**Crystals with the zinc-blende structure: lattice parameter a and density**

Table of lattice parameter a and density for 17 crystals with the zinc-blende structure. The calculations were done in MACE with MACE-MPA-0. The mean atomic mass is not a calculated result. It follows directly from the formula.

| crystal | a (Å) | density (g/cm³) | mean atomic mass (u) |
|---|---|---|---|
| LiO | 4.4451 | 1.735 | 11.5 |
| MgO | 4.6036 | 2.744 | 20.2 |
| AlN | 4.4085 | 3.178 | 20.5 |
| MgS | 5.7068 | 2.014 | 28.2 |
| ScN | 4.9024 | 3.324 | 29.5 |
| CoSi | 5.1313 | 4.278 | 43.5 |
| BeSe | 5.2188 | 4.112 | 44.0 |
| MgSe | 6.0065 | 3.166 | 51.6 |
| MoC | 4.6661 | 7.059 | 54.0 |
| BeTe | 5.7023 | 4.894 | 68.3 |
| AlSb | 6.2085 | 4.128 | 74.4 |
| MgTe | 6.4887 | 3.693 | 76.0 |
| RuGe | 5.5129 | 6.886 | 86.8 |
| WC | 4.6459 | 12.973 | 97.9 |
| WP | 5.4055 | 9.034 | 107.4 |
| HgS | 6.0101 | 7.118 | 116.3 |
| HgSe | 6.2900 | 7.462 | 139.8 |

WC comes out with the highest density, 12.973 g/cm³. The lowest density belongs to LiO, at 1.735 g/cm³. Mean atomic mass and density tend to go up together here: where the mean atomic mass is higher, the density is mostly higher as well. Compare MgTe with CoSi: mean atomic mass is 76.0 u and 43.5 u, density is 3.693 g/cm³ and 4.278 g/cm³. So MgTe has the higher mean atomic mass but the lower density. MgTe ends up less dense than CoSi even with heavier atoms. This is down to volume per atom, which is 34.1 Å³ for MgTe and 16.9 Å³ for CoSi. If we group the 4 crystals that contain magnesium on their own, their density averages 2.904 g/cm³. The others average 5.860 g/cm³. Where only one element changes down a group, the density goes up at some steps and down at others: MgO 2.744 g/cm³, MgS 2.014 g/cm³, MgSe 3.166 g/cm³, MgTe 3.693 g/cm³.